# Table of density and volume per atom for crystals that contain zinc

The density and volume per atom given here for 14 crystals that contain zinc come from rigid-ion Morse calculations in LAMMPS 22 Jul 2025. The formula, not the calculation, gives the mean atomic mass.

```
crystal             density (g/cm³)  mean atomic mass (u)  volume per atom (Å³)
ZnFe4NiO8 (R3m)                5.59                  34.0                 10.09
ZrTiZn2O6 (R3)                 5.52                  36.6                 11.01
Mg4ZnO5 (I4/m)                 4.27                  24.3                  9.43
Mg2ZnO3 (C2/c)                 4.79                  27.0                  9.37
ZnSnO3 (I4/mcm)                6.45                  46.4                 11.96
Mg3ZnO4 (P-3m1)                3.76                  25.3                 11.16
MgZnGe4O10 (Amm2)              5.24                  33.8                 10.70
Ba2ZnO3 (C2/c)                 6.15                  64.7                 17.45
ZnGeO3 (Ibam)                  4.43                  37.2                 13.94
ScZnAlO4 (Imma)                4.48                  28.8                 10.66
Sc2ZnSiO6 (P2_1/c)             4.69                  27.9                  9.90
ZnGe2O5 (P-1)                  5.71                  36.3                 10.57
Li2ZnSi2O6 (P2)                2.72                  21.0                 12.86
Mg3ZnO4 (I4/mmm)               4.46                  25.3                  9.41
```

ZnSnO3 has the highest density in the table (6.45 g/cm³), Li2ZnSi2O6 the lowest density (2.72 g/cm³). Mean atomic mass and density tend to rise together: a higher mean atomic mass mostly means a higher density. ZnGeO3 and Mg2ZnO3 run against the tendency. ZnGeO3 has the higher mean atomic mass, 37.2 u against 27.0 u, yet the lower density, 4.43 g/cm³ against 4.79 g/cm³. Density is mean atomic mass over volume per atom. For ZnGeO3 the volume per atom is 13.94 Å³, for Mg2ZnO3 only 9.37 Å³, so ZnGeO3 is less dense despite its heavier atoms.